### Values of formation energy, minimum optical phonon frequency and maximum zone-centre phonon frequency without LO shift for crystals that contain lead

The following 12 crystals that contain lead are shown with formation energy, minimum optical phonon frequency and maximum zone-centre phonon frequency without LO shift. The calculations used SevenNet-0 and were run in SevenNet 0.13.0. Unlike the other values, the mean atomic mass follows directly from the formula.

| crystal | mean atomic mass (u) | formation energy (eV/atom) | min. optical phonon at Γ (cm⁻¹) | max. phonon at Γ, no LO shift (cm⁻¹) |
|---|---|---|---|---|
| Ga2AuPb2 (Aea2) | 150.16 | -0.066 | 28.1 | 139.67 |
| Sn4Pb2Te3Se3 (P2/m) | 125.75 | -0.421 | -37.7 | 150.45 |
| Ca2PbF6 (P-3m1) | 44.59 | -3.375 | 67.3 | 359.41 |
| Mn6GaPbC2 (P4/mmm) | 63.06 | 0.000 | -38.6 | 580.11 |
| ZrRuPb2O6 (P4/mmm) | 70.27 | -1.662 | -144.3 | 635.64 |
| YPb2BiO6 (P4/mmm) | 80.83 | -1.511 | -158.7 | 672.13 |
| TaPb2BiO6 (R-3) | 90.03 | -1.777 | -40.4 | 686.05 |
| HfSnPb2O6 (I4mm) | 80.76 | -2.024 | -69.0 | 759.58 |
| CaZr2PbO6 (P4/mmm) | 52.57 | -2.756 | -157.2 | 778.93 |
| LaTaPb2O6 (P4/mmm) | 83.03 | -2.033 | -316.5 | 787.68 |
| Sc2ZrPbO6 (P4/mmm) | 48.43 | -2.539 | -280.7 | 835.58 |
| Hf2SiPbO8 (P3m1) | 60.02 | -2.456 | -87.0 | 1024.15 |

Of these crystals, Ca2PbF6 has the highest minimum optical phonon frequency, at 67.3 cm⁻¹. LaTaPb2O6 has the lowest minimum optical phonon frequency, at -316.5 cm⁻¹. Most pairs of crystals follow one pattern. The one with the higher maximum zone-centre phonon frequency without LO shift has the lower minimum optical phonon frequency. Not every pair fits. For Hf2SiPbO8 the maximum zone-centre phonon frequency without LO shift is 1024.15 cm⁻¹, for YPb2BiO6 it is 672.13 cm⁻¹, so Hf2SiPbO8 has the higher maximum zone-centre phonon frequency without LO shift. Its minimum optical phonon frequency, -87.0 cm⁻¹, is still higher than that of YPb2BiO6, -158.7 cm⁻¹. Averaged over the 8 crystals that contain oxygen, the minimum optical phonon frequency is -156.7 cm⁻¹. For the others it is 4.8 cm⁻¹. Compare CaZr2PbO6 and LaTaPb2O6. Their maximum zone-centre phonon frequency without LO shift is almost equal (778.93 cm⁻¹ and 787.68 cm⁻¹), but their minimum optical phonon frequency is not (-157.2 cm⁻¹ and -316.5 cm⁻¹).

A negative entry in this table is an imaginary frequency. Such a frequency shows that this form of the structure is not stable.